# Calculated minimum direct gaps of crystals that contain tantalum

For this exercise I calculated the minimum direct gaps of 7 crystals that contain tantalum with LDA, running Quantum ESPRESSO, and collected the results in the table below. I took crystal structures that had already been relaxed with HSE06. The formula alone fixes the mean atomic mass, so this column does not depend on the calculations.

```
crystal    structure  minimum direct gap (eV)  mean atomic mass (u)
YTaO4           C2/c                     4.20                 55.64
Sr2TaAlO6      Fm-3m                     3.63                 47.92
ScZrTaO6      P4_2nm                     3.38                 45.90
CaTaNO2         P4mm                     1.96                 53.41
BaTaNO2         P4mm                     1.29                 72.86
SrTaNO2         P4mm                     1.24                 62.91
TaCd2N3         C2/m                     1.15                 74.63
```

The minimum direct gap ranges from 1.15 eV for TaCd2N3 up to 4.20 eV for YTaO4. On the whole, mean atomic mass falls as minimum direct gap rises in this table, though not in every case. There are exceptions, such as YTaO4 and ScZrTaO6: YTaO4 has the larger minimum direct gap (4.20 eV against 3.38 eV), yet its mean atomic mass is higher (55.64 u against 45.90 u).